**Calculated density and mean nearest-neighbour distance for crystals that contain nitrogen**

Here are 11 crystals that contain nitrogen together with their density and mean nearest-neighbour distance. These values are calculated, not measured: the method is HSE06+D3(BJ), and the program is the unnamed code. The mean atomic mass needs no calculation of the electronic structure. The formula is enough to give it.

```
crystal       structure  density (g/cm³)  mean nearest-neighbour distance (Å)  mean atomic mass (u)
W2N3           P6_3/mmc             12.8                                 2.03                  81.9
HgH4C3I2N           P-1              4.5                                 1.55                  46.2
Te3C4N5             P-1              4.4                                 1.53                  41.7
HgH4C3NF2           P-1              4.4                                 1.43                  26.6
Te2H3C4NO           P-1              3.7                                 1.36                  30.6
HgH4C3NCl2          P-1              3.5                                 1.47                  29.6
Se3C4N5             P-1              3.4                                 1.47                  29.6
H3Se2C4NO           P-1              2.8                                 1.32                  21.7
CuH12C4N20F2       P4nc              2.1                                 1.20                  11.3
ZnH10C10N2F4     P2_1/c              1.9                                 1.22                  11.1
H3C8N2O2           P2_1              1.6                                 1.20                  10.6
```

Now compare mean nearest-neighbour distance with mean atomic mass. On the whole, the crystals with a larger mean nearest-neighbour distance are also the ones whose mean atomic mass is higher. A departure from this is found for HgH4C3NCl2 and Te2H3C4NO. Although the mean nearest-neighbour distance of HgH4C3NCl2 is larger (1.47 Å versus 1.36 Å), its mean atomic mass is lower (29.6 u versus 30.6 u).

Whether every crystal here can actually be made is not something these calculations show. Some of them are known only on paper.